We computed density of states near the Fermi level and maximum atomic spin moment with PBE in VASP 6.6.1 for 6 films with (10-10) faces, and the table gives the results.

\begin{tabular}{lrrrr}
\hline
crystal & crystal structure & film & DOS within 0.2 eV of the Fermi level (states/eV per atom) & max. spin moment of an atom (μB) \\
\hline
CoRu4(10-10) & – & 12 Å, Co at the surface & 1.2 & 1.516 \\
Ti2Nb4C3(10-10) & – & 8 Å, Ti at the surface & 0.9 & 0.387 \\
FeSe(10-10) & wurtzite & 10.1 Å & 0.7 & 2.398 \\
Mn2Fe4Ni3(10-10) & – & 10 Å, Mn at the surface & 1.1 & 3.686 \\
FeNi(10-10) & R-3m & 5.1 Å & 1.1 & 2.933 \\
CoF3(10-10) & R-3c & 7.4 Å & 0.5 & 3.010 \\
\hline
\end{tabular}

The maximum atomic spin moment runs from 0.387 μB for Ti2Nb4C3(10-10) up to 3.686 μB for Mn2Fe4Ni3(10-10). The maximum atomic spin moment and the density of states near the Fermi level appear to vary independently across this table. A mean maximum atomic spin moment of 3.006 μB holds for the 3 crystals that contain iron, while the rest average 1.638 μB.